Calculated density, volume per atom and formation energy are tabulated for 7 crystals of space group P6_3/mcm. Calculations were done with r2SCAN in VASP. The mean atomic mass column is fixed by composition and is not a result of the calculations.

| crystal | density (g/cm³) | volume per atom (Å³) | mean atomic mass (u) | formation energy (eV/atom) |
|---|---|---|---|---|
| Tl2CO3 | 7.793 | 16.65 | 78.1 | -1.179 |
| Nb5N6 | 7.450 | 11.12 | 49.9 | -1.338 |
| Zr5AlSn3 | 7.190 | 21.54 | 93.2 | -0.665 |
| Zr3Mo2Si3 | 6.715 | 17.00 | 68.7 | -0.747 |
| La5Sb3 | 6.630 | 33.18 | 132.5 | -1.183 |
| La5In3 | 6.167 | 34.97 | 129.9 | -0.494 |
| Ba3N | 3.859 | 45.82 | 106.5 | -0.479 |

A higher density mostly goes with a smaller volume per atom here. Compare Tl2CO3 (density 7.793 g/cm³, volume per atom 16.65 Å³) with Nb5N6 (density 7.450 g/cm³, volume per atom 11.12 Å³). Tl2CO3 has the higher density, yet the larger volume per atom. The density of Tl2CO3 exceeds that of Nb5N6 in spite of a larger volume per atom. This follows from the heavier atoms of Tl2CO3, with a mean atomic mass of 78.1 u against 49.9 u, since density equals mean atomic mass divided by volume per atom.